**Crystals of space group R-3 that contain oxygen: calculated degree of spin polarisation near the Fermi level, maximum atomic spin moment and formation energy**

The following table summarises the degree of spin polarisation near the Fermi level, maximum atomic spin moment and formation energy of 8 crystals of space group R-3 that contain oxygen, each calculated with PBE as implemented in Quantum ESPRESSO.

| crystal | degree of spin polarisation (%) | max. spin moment of an atom (μB) | formation energy (eV/atom) |
|---|---|---|---|
| NbCu2BiO6 | 87.8 | 0.52 | -1.3151 |
| CdCuC2O6 | 99.8 | 0.62 | -1.1651 |
| La2CuSnO6 | 98.2 | 0.63 | -2.2491 |
| Ba2LaIrO6 | 96.7 | 0.87 | -2.2901 |
| Sr2LaIrO6 | 97.4 | 0.88 | -2.2777 |
| La2MgMoO6 | 100.0 | 1.00 | -2.8109 |
| MgRuO3 | 95.7 | 1.18 | -1.5918 |
| Y2MnAlO6 | 100.0 | 3.26 | -2.8885 |

The highest formation energy in the table belongs to CdCuC2O6, with -1.1651 eV/atom, and the lowest formation energy to Y2MnAlO6, with -2.8885 eV/atom. In most cases, a higher formation energy goes together with a smaller maximum atomic spin moment. MgRuO3 is an exception to this trend: its formation energy is higher than that of Ba2LaIrO6 (-1.5918 eV/atom against -2.2901 eV/atom), yet its maximum atomic spin moment is larger (1.18 μB against 0.87 μB). If the table is split into the 3 crystals that contain copper and the others, the mean formation energy is -1.5764 eV/atom for the first group and -2.3718 eV/atom for the second.